## Computed maximum shift of a host atom and defect formation energy for a set of point defects in crystals that contain phosphorus

Listed below are 15 point defects in crystals that contain phosphorus with their maximum shift of a host atom and defect formation energy, calculated in MACE at the MACE-MPA-0+D3(BJ) level.

```
crystal     crystal structure                                                                      defect  max. shift of a host atom (Å)  defect formation energy (eV)
Al2GaAsP2                P3m1                                           Cu interstitial, cell of 25 atoms                           0.12                          1.51
GaInAsP                    Cm                                           Ga interstitial, cell of 25 atoms                           0.15                          1.98
Al3SbAsP                   Cm                                         Al-on-Sb antisite, cell of 54 atoms                           0.16                          1.77
ZnCdP2S6                   C2                             P-on-S antisite (site 2 of 3), cell of 30 atoms                           0.15                          1.75
In2AsP                    R3m                                           As interstitial, cell of 29 atoms                           1.24                          2.11
AlGa2SbP2                Imm2  P interstitial, −2.25% biaxial strain in the (001) plane, cell of 31 atoms                           1.16                          2.18
Ga2In3As4P                R3m                                           In interstitial, cell of 31 atoms                           2.71                          2.39
Al4GaP5                   R3m                                           Cu interstitial, cell of 31 atoms                           0.12                          1.57
Al4Ga2As5P                 Cm                           As-on-Al antisite (site 4 of 4), cell of 36 atoms                           0.07                          1.62
Al5As4P                   R3m                                            P interstitial, cell of 31 atoms                           1.07                          2.33
AlInSbP                  Pmm2                                          P-on-In antisite, cell of 32 atoms                           0.21                          1.51
Al2AsP                  P-4m2                                           Li interstitial, cell of 65 atoms                           0.09                         −0.43
In5SbP4                   I-4                                           Sb interstitial, cell of 31 atoms                           1.45                          2.75
AlB2P3                 Cmc2_1                                                 B vacancy, cell of 71 atoms                           0.15                          1.85
GaAlP2                  P-4m2                                            H interstitial, cell of 33 atoms                           0.70                          1.23
```

Ordering the crystals by defect formation energy shows that the maximum shift of a host atom is generally larger where the defect formation energy is higher. The tendency does not hold for the Ga interstitial in GaInAsP compared with the H interstitial in GaAlP2. Although the defect formation energy of the Ga interstitial in GaInAsP is higher, at 1.98 eV against 1.23 eV, its maximum shift of a host atom of 0.15 Å is smaller than the 0.70 Å of the H interstitial in GaAlP2. Of all entries, the In interstitial in Ga2In3As4P has the largest maximum shift of a host atom (2.71 Å) and the As-on-Al antisite in Al4Ga2As5P the smallest maximum shift of a host atom (0.07 Å).

Each defect is neutral, and its energy assumes that atoms are exchanged with the pure elements.